**Table of Young's modulus and bulk modulus for crystals that contain oxygen**

Listed below are the calculated Young's modulus and bulk modulus of 7 crystals that contain oxygen. The calculations were done with PET-OMat-S in UPET 0.3.1.

| crystal | Young's modulus (GPa) | bulk modulus (GPa) |
|---|---|---|
| Mg4ZnCdO6 (P-3m1) | 190.08 | 144.09 |
| VMn2AlO6 (R3) | 189.31 | 158.19 |
| W3MoO12 (R-3) | 297.20 | 169.06 |
| SrFeReAsO6 (R3) | 40.29 | 69.96 |
| MgMnW2O8 (P2) | 162.02 | 128.72 |
| HfCdSeO2 (P4/mmm) | 127.98 | 98.81 |
| IrRu2WO8 (P2/m) | 257.29 | 241.98 |

In most cases, a higher Young's modulus goes together with a higher bulk modulus. The trend does not hold for Mg4ZnCdO6 and VMn2AlO6. Although Mg4ZnCdO6 has the higher Young's modulus of the two (190.08 GPa against 189.31 GPa), its bulk modulus is lower than that of VMn2AlO6 (144.09 GPa against 158.19 GPa).

Among the crystals in the table, W3MoO12 has the highest Young's modulus (297.20 GPa) and SrFeReAsO6 has the lowest Young's modulus (40.29 GPa). The 3 crystals that contain tungsten have a mean Young's modulus of 238.84 GPa, compared with 136.91 GPa for the remaining crystals.